For 7 crystals of space group Amm2, the formation energy and density of states near the Fermi level were calculated with PBEsol in VASP, and the results are collected in the following table.

| crystal | formation energy (eV/atom) | DOS within 0.2 eV of the Fermi level (states/eV per atom) |
|---|---|---|
| TiNiSi4 | -0.306 | 0.6 |
| TaCo3Ir3Mo | -0.332 | 0.7 |
| PdIrSi | -0.530 | 0.4 |
| Ni2Pd4Si3 | -0.712 | 0.2 |
| Ta2Cr3CN4 | -0.737 | 0.5 |
| Nb3V2N5 | -1.328 | 0.1 |
| TaNb2N3 | -1.373 | 0.1 |

As a rule, though not without exceptions, the crystals with the higher formation energies are also those with the higher densities of states near the Fermi level. An exception is provided by TiNiSi4 and TaCo3Ir3Mo. The formation energy is higher for TiNiSi4, at -0.306 eV/atom compared with -0.332 eV/atom, yet the density of states near the Fermi level of TiNiSi4 is lower, at 0.6 states/eV per atom compared with 0.7 states/eV per atom. Of all entries, the formation energy of TiNiSi4 is the highest, with -0.306 eV/atom. The formation energy of TaNb2N3 is the lowest, with -1.373 eV/atom.